The table lists minimum optical phonon frequency, bulk modulus and density for 10 crystals that contain mercury. We compute all values with PBE in VASP.

| crystal | min. optical phonon at Γ (cm⁻¹) | bulk modulus (GPa) | density (g/cm³) |
|---|---|---|---|
| Be3HgS4 (P3m1) | 43.4 | 76.4 | 4.3 |
| HgSiAsN (P3m1) | 51.8 | 74.9 | 6.8 |
| CdHgSeS (Pmm2) | 27.4 | 47.5 | 6.2 |
| MgCd2HgSe4 (Pmm2) | 27.1 | 44.4 | 5.4 |
| HgCdSe2 (R3m) | 27.7 | 43.7 | 6.4 |
| MgHg3Te2S2 (P3m1) | 17.0 | 40.5 | 6.4 |
| Zn2Hg3Te4Se (Cm) | 21.7 | 38.9 | 6.8 |
| HgZnTe2 (P6_3mc) | 19.6 | 37.5 | 6.5 |
| MgHgTeSe (P3m1) | 31.7 | 37.5 | 5.6 |
| CuAgHgI4 (P222) | 26.2 | 14.9 | 5.5 |

The density does not follow the minimum optical phonon frequency in any clear way here. PBE usually overestimates volumes slightly compared with measurement. The densities are therefore slightly too low. The calculations say nothing about whether all these crystals can be made. Some exist only on paper.